Using Quantum ESPRESSO, PBE calculations were carried out for 12 crystals of space group P2_1/c. The table holds their calculated formation energy and minimum direct gap. Mean atomic masses were taken from the chemical formulas, not from the calculations.

```
crystal	formation energy (eV/atom)	minimum direct gap (eV)	mean atomic mass (u)
HgSb4	0.0610	0.7	137.53
SnPTe3	-0.0214	0.6	106.50
Pb2Bi2O5	-1.0700	2.3	101.37
BaPSe3	-1.0309	2.2	81.04
BaBeS4	-0.7301	0.8	45.76
Y2ZrZnO6	-3.0534	2.8	43.04
Y2MgZrO6	-3.3293	3.9	38.93
SrBeS4	-0.7710	1.2	37.48
ScAl2InO6	-2.5781	2.0	30.97
CaBeS4	-0.7865	2.1	29.56
MgBeS4	-0.6465	2.1	26.93
Li2ZnO2	-1.5998	2.4	22.25
```

The minimum direct gap mostly fell as the formation energy rose across the table. BaPSe3 (formation energy −1.0309 eV/atom, minimum direct gap 2.2 eV) and ScAl2InO6 (formation energy −2.5781 eV/atom, minimum direct gap 2.0 eV) did not fit: the crystal with the higher formation energy had the larger minimum direct gap.

Some of the crystals here exist only on paper, and the calculations did not indicate which of them can be made.